### The net spin moment per atom and density of states near the Fermi level of crystals that contain cobalt from calculations

This table gives calculated net spin moment per atom and density of states near the Fermi level for 12 crystals that contain cobalt. All values come from PBEsol calculations that we run in FLEUR MaX-R8.1. We first relax all structures with PBE and then carry out the calculations on them.

```
crystal	structure	net moment per atom (μB)	DOS within 0.2 eV of the Fermi level (states/eV per atom)
Fe2Co	Fmmm	2.3	0.69
Co3Ir	Pmm2	1.2	1.14
LaCo5	P6/mmm	1.2	1.67
CoPd	P3m1	1.1	1.04
Sr2MnCoO6	Fm-3m	0.6	0.72
Fe3CoB4	Imm2	0.5	0.59
CoCu2Ag	P2/m	0.4	0.86
Zr2Co3Ni	R-3m	0.2	1.25
ZnCoNiSn	P4mm	0.2	0.56
Al4Co	R-3m	0.1	0.49
Al3Co2Rh	P4/mmm	0.0	0.44
Al5Co2Ir3	C2/m	0.0	0.40
```

Crystals with a larger net spin moment per atom tend to have a higher density of states near the Fermi level as well. Compared with Zr2Co3Ni, Fe2Co goes against the trend. It has a larger net spin moment per atom, 2.3 μB instead of 0.2 μB, and still its density of states near the Fermi level of 0.69 states/eV per atom is lower than the 1.25 states/eV per atom of Zr2Co3Ni. Averaged over the 3 crystals that contain aluminium, the net spin moment per atom is 0.0 μB. For the remaining crystals, the mean is 0.9 μB.